Computed formation energy, band gap on the k-point mesh and maximum atomic spin moment of crystals of three elements

For 10 crystals of three elements, we calculated formation energy, band gap on the k-point mesh and maximum atomic spin moment with PBE+U as implemented in VASP, and the results are collected below. Gaps under 0.1 eV are given as zero.

| crystal | structure | formation energy (eV/atom) | gap on the k-point mesh (eV) | max. spin moment of an atom (μB) |
|---|---|---|---|---|
| EuIn6Ni7 | Ibam | -0.20 | 0.0 | 6.73 |
| Na7GdIn4 | C222_1 | -0.09 | 0.0 | 7.13 |
| Tl3Ni2O4 | Fddd | -0.77 | 0.0 | 1.78 |
| Eu2Ta2O7 | Cmcm | -3.48 | 0.6 | 6.72 |
| Fe2CoO4 | spinel | -1.63 | 1.1 | 4.28 |
| Cr2MoO6 | Aea2 | -2.07 | 1.3 | 2.96 |
| Rb2Co6O7 | Pnnm | -1.30 | 1.6 | 2.64 |
| Mg2VF8 | I-42m | -3.36 | 1.7 | 1.00 |
| RbCoF3 | P-3m1 | -2.65 | 3.0 | 2.82 |
| V2CdF12 | I-42d | -2.77 | 3.2 | 0.00 |

The band gap on the k-point mesh and the formation energy tend to move in opposite directions: where the band gap on the k-point mesh is larger, the formation energy is mostly lower. The tendency does not hold for Rb2Co6O7 compared with Eu2Ta2O7. Although the band gap on the k-point mesh of Rb2Co6O7 is larger, at 1.6 eV against 0.6 eV, its formation energy of -1.30 eV/atom is higher than the -3.48 eV/atom of Eu2Ta2O7. The highest formation energy in the table belongs to Na7GdIn4 (-0.09 eV/atom), the lowest to Eu2Ta2O7 (-3.48 eV/atom).